The table below contains 7 crystals of space group P-6m2 that contain sulfur, together with their lattice parameter a, minimum direct gap and density as calculated in VASP with SCAN. The mean atomic masses are obtained from the formulas, not from the calculations.

\begin{tabular}{lrrrr}
\hline
crystal & a (Å) & minimum direct gap (eV) & mean atomic mass (u) & density (g/cm³) \\
\hline
Mg3SeS2 & 3.699 & 2.95 & 36.0 & 3.2 \\
Ca3SeS2 & 4.033 & 3.00 & 43.9 & 3.0 \\
Mg4Se3S & 4.437 & 2.86 & 45.8 & 3.2 \\
Zn4Se3S & 4.059 & 0.99 & 66.3 & 4.8 \\
MgPbSeS & 3.936 & 1.39 & 85.6 & 6.1 \\
Ba3SeS2 & 4.506 & 2.60 & 92.5 & 4.5 \\
Pb4Se3S & 5.109 & 1.33 & 137.2 & 6.6 \\
\hline
\end{tabular}

The mean atomic mass broadly follows the lattice parameter a: where the lattice parameter a is larger, the mean atomic mass is mostly higher too. An exception is found in Mg4Se3S and MgPbSeS: although the lattice parameter a of Mg4Se3S is larger (4.437 Å against 3.936 Å), its mean atomic mass is lower than that of MgPbSeS (45.8 u against 85.6 u). The lattice parameter a ranges from 3.699 Å for Mg3SeS2 to 5.109 Å for Pb4Se3S. Separating the 3 crystals that contain magnesium from the rest gives a mean lattice parameter a of 4.024 Å for the former and 4.427 Å for the latter.